# Crystals that contain scandium compared by band gap and formation energy

Calculated values only: band gap and formation energy of 13 crystals that contain scandium, obtained with the unnamed code at the PBE level.

```
crystal     structure  band gap (eV)  formation energy (eV/atom)
Sc8Te           P-62m            0.0                      -0.277
ScGaInN3         I4mm            0.3                      -0.421
Sc2CN          P4/mmm            0.0                      -1.025
NaLiSc2Te4     P4/mmm            0.0                      -1.033
YSc2Al3N6          Cm            1.0                      -1.303
ScZn2SbO6       Fm-3m            0.0                      -1.332
Sc7GaN8          C2/m            0.2                      -1.637
Sc5Ga3O12          R3            4.0                      -2.837
ScNbO4           Cmmm            2.1                      -3.024
ScTaO4          P-4m2            2.6                      -3.032
LuScAl2O6      P2_1/c            3.0                      -3.049
LaScSi2O7          C2            4.6                      -3.158
YScAl2O6         Imm2            3.8                      -3.209
```

In general, the band gap falls as the formation energy rises, with a few departures. Compare ScGaInN3 with ScZn2SbO6. The formation energy of ScGaInN3 is -0.421 eV/atom, that of ScZn2SbO6 -1.332 eV/atom, and yet the band gap of ScGaInN3 (0.3 eV) is larger than that of ScZn2SbO6 (0.0 eV). Averaged over the 7 crystals that contain oxygen, the band gap is 2.9 eV, against 0.2 eV for the rest. Usually PBE gives band gaps below the measured ones.